The following table gives calculated values for 10 crystals that contain carbon: the density of states near the Fermi level and Fermi velocity, obtained with LDA (VWN) in FLEUR MaX-R8.1. These calculations use structures that had already been relaxed with PBEsol. The mean atomic mass is simply worked out from the formula, not obtained from the calculations.

<table>
<tr><th>crystal</th><th>DOS within 0.2 eV of the Fermi level (states/eV per atom)</th><th>mean atomic mass (u)</th><th>mean Fermi velocity (×10⁵ m/s)</th></tr>
<tr><td>TiC (rock salt)</td><td>0.2</td><td>29.94</td><td>5.6</td></tr>
<tr><td>HfTiC2 (P4/mmm)</td><td>0.2</td><td>62.59</td><td>5.1</td></tr>
<tr><td>ZrC (rock salt)</td><td>0.2</td><td>51.62</td><td>5.6</td></tr>
<tr><td>MoC (WC type)</td><td>0.2</td><td>53.98</td><td>5.7</td></tr>
<tr><td>TaNbCN (R3m)</td><td>0.3</td><td>74.97</td><td>7.8</td></tr>
<tr><td>HfTiCN (P4/mmm)</td><td>0.3</td><td>63.09</td><td>6.5</td></tr>
<tr><td>TaC (rock salt)</td><td>0.3</td><td>96.48</td><td>9.7</td></tr>
<tr><td>CrC (WC type)</td><td>0.3</td><td>32.00</td><td>3.8</td></tr>
<tr><td>Nb2CN (P-3m1)</td><td>0.4</td><td>52.96</td><td>4.6</td></tr>
<tr><td>ZrAlSiC (P4/mmm)</td><td>0.5</td><td>39.58</td><td>5.6</td></tr>
</table>

The mean atomic mass mostly follows the Fermi velocity: crystals with a higher Fermi velocity generally show a higher mean atomic mass. Not every pair follows the tendency. TiC has the higher Fermi velocity (5.6 ×10⁵ m/s, compared with 4.6 ×10⁵ m/s for Nb2CN), yet its mean atomic mass is lower (29.94 u, compared with 52.96 u). The tendency is broken once more by ZrC and HfTiC2. For ZrC we find a Fermi velocity of 5.6 ×10⁵ m/s, and for HfTiC2 one of 5.1 ×10⁵ m/s, so ZrC has the higher Fermi velocity. Its mean atomic mass, however, is 51.62 u and therefore lower than the 62.59 u found for HfTiC2. Of the crystals in the table, TaC has the highest Fermi velocity (9.7 ×10⁵ m/s) and CrC has the lowest Fermi velocity (3.8 ×10⁵ m/s).